# Data set: mean nearest-neighbour distance and surface energy of films with (11-20) faces

The data set covers 14 films with (11-20) faces. Their mean nearest-neighbour distance and surface energy are computed values, from PET-MAD-S 1.6 calculations run in UPET.

```
crystal	crystal structure	film	mean nearest-neighbour distance (Å)	surface energy (J/m²)
CdSnTe2(11-20)	R-3m	8.7 Å	2.8598	0.2
Si7C(11-20)	P3m1	5.4 Å	2.1566	1.1
Cd2TeSe(11-20)	P3m1	6.8 Å	2.6555	0.3
Mg2PBr(11-20)	R3m	4.2 Å	2.4302	0.4
Li2SnN2(11-20)	P-3m1	4.9 Å	2.0587	1.6
La2Se2S(11-20)	P-6m2	9.3 Å	2.8168	0.6
GeSn2C(11-20)	P3m1	3.9 Å	2.2213	0.5
WSi3C4(11-20)	P3m1	4.7 Å	1.8300	2.6
Al2InN3(11-20)	P3m1	8.1 Å	1.8847	1.7
ZnGeO3(11-20)	R-3	7.6 Å	1.8718	1.3
Sn2PbSe3(11-20)	P-3m1	6.4 Å	2.7632	0.5
CaZnO2(11-20)	R-3m	4.8 Å	2.1140	1.6
BeGeAs2(11-20)	R3m	3.9 Å	2.2420	0.7
ZrC(11-20)	R3m	8.2 Å	2.0730	2.2
```

Crystals with a larger mean nearest-neighbour distance generally have a lower surface energy, although the pattern is not without exceptions. One counter-example is La2Se2S(11-20), whose mean nearest-neighbour distance of 2.8168 Å is larger than the 2.4302 Å of Mg2PBr(11-20). Even so, its surface energy is higher, at 0.6 J/m² compared with 0.4 J/m². A further case is ZrC(11-20), whose mean nearest-neighbour distance (2.0730 Å) is larger than that of ZnGeO3(11-20) (1.8718 Å) but whose surface energy (2.2 J/m²) is higher than that of ZnGeO3(11-20) (1.3 J/m²). The largest mean nearest-neighbour distance in the table belongs to CdSnTe2(11-20) (2.8598 Å), and the smallest to WSi3C4(11-20) (1.8300 Å).